Results for films that contain titanium: density of states near the Fermi level and work function

Using VASP with PBE, I calculated the density of states near the Fermi level and work function of 16 films that contain titanium, and these are the values. The crystal structures had been relaxed with PBEsol before these calculations.

| crystal | crystal structure | film | DOS within 0.2 eV of the Fermi level (states/eV per atom) | work function (eV) |
|---|---|---|---|---|
| Ti2CN(110) | P4/mmm | 8.5 Å | 0.25 | 3.56 |
| TiTa2C3(10-10) | P-3m1 | 8.1 Å | 0.38 | 4.32 |
| Zr2TiN3(10-10) | P-3m1 | 10.9 Å | 0.42 | 3.56 |
| Ti2NbN3(001) | I4/mmm | 12.8 Å | 0.46 | 3.18 |
| HfTi2N3(110) | I4/mmm | 8.7 Å | 0.48 | 2.42 |
| TiNbC2(10-10) | R-3m | 5.4 Å | 0.63 | 3.98 |
| TiAu4(001) | I4/m | 7.9 Å | 0.64 | 4.50 |
| TiGeSb(100) | – | 7 Å, Sb at the surface | 0.75 | 4.16 |
| TiAl(11-20) | WC type | 10.0 Å | 0.83 | 3.46 |
| Ti2N(001) | rutile | 7.5 Å | 0.94 | 3.18 |
| HfTiN(100) | Pmn2_1 | 4.7 Å | 1.00 | 3.47 |
| TiAu(110) | – | 7 Å, Au at the surface | 1.01 | 4.04 |
| TiGa(101) | P4/mmm | 9.1 Å | 1.06 | 4.31 |
| Ti2Ga(11-20) | P6_3/mmc | 9.0 Å | 1.36 | 4.29 |
| TiSe(001) | Pnma | 9.3 Å | 1.40 | 3.97 |
| Ti2AlMo(110) | Heusler | 4.4 Å | 1.58 | 4.19 |

Ti2AlMo(110) has the highest density of states near the Fermi level in the table (1.58 states/eV per atom), and Ti2CN(110) has the lowest density of states near the Fermi level (0.25 states/eV per atom). The density of states near the Fermi level and the work function do not appear to be related in any clear way here.